The following values of density and mean nearest-neighbour distance for 12 crystals of space group P6_3/mmc are calculated, not measured. The calculations used PBEsol as implemented in the unnamed plane-wave code. Mean atomic masses are taken from the chemical formula rather than from the calculations.

```
crystal   density (g/cm³)  mean atomic mass (u)  mean nearest-neighbour distance (Å)
ZnO                 5.980                    41                               1.9687
SrNiO3              5.526                    39                               2.0222
Ti2RuC              7.047                    52                               2.2368
Al2GeC              4.392                    35                               2.2422
Zr2CS               6.258                    57                               2.3951
GaRu3Ge2            8.720                    86                               2.5553
HfCu3              10.912                    92                               2.5928
Hf2S               11.420                   130                               2.5958
Ta2Al3Pt           11.578                   106                               2.6155
Mg3ZnAg2            5.263                    59                               2.6818
Ti3Ga               5.635                    53                               2.7624
Sn                  5.649                   119                               2.8267
```

The density is highest for Ta2Al3Pt, at 11.578 g/cm³, and lowest for Al2GeC, at 4.392 g/cm³. As a rule, though not always, a higher mean atomic mass comes with a higher density. The tendency does not hold for Mg3ZnAg2 and ZnO. Although Mg3ZnAg2 has a higher mean atomic mass (59 u, against 41 u for ZnO), its density of 5.263 g/cm³ is lower than the 5.980 g/cm³ of ZnO. More room per atom, 18.6 Å³ against 11.3 Å³, explains why Mg3ZnAg2 is less dense than ZnO although its atoms are heavier. Density being mean atomic mass divided by volume per atom, the volume wins out here. Likewise, Sn has a higher mean atomic mass than Ti2RuC (119 u and 52 u respectively), although its density, 5.649 g/cm³, is lower than the 7.047 g/cm³ found for Ti2RuC. Although the atoms of Sn are heavier, it is the less dense of the two, because they take up more room: 34.9 Å³ per atom against 12.3 Å³ for Ti2RuC. Density is mean atomic mass divided by volume per atom, so the larger volume more than offsets the extra mass.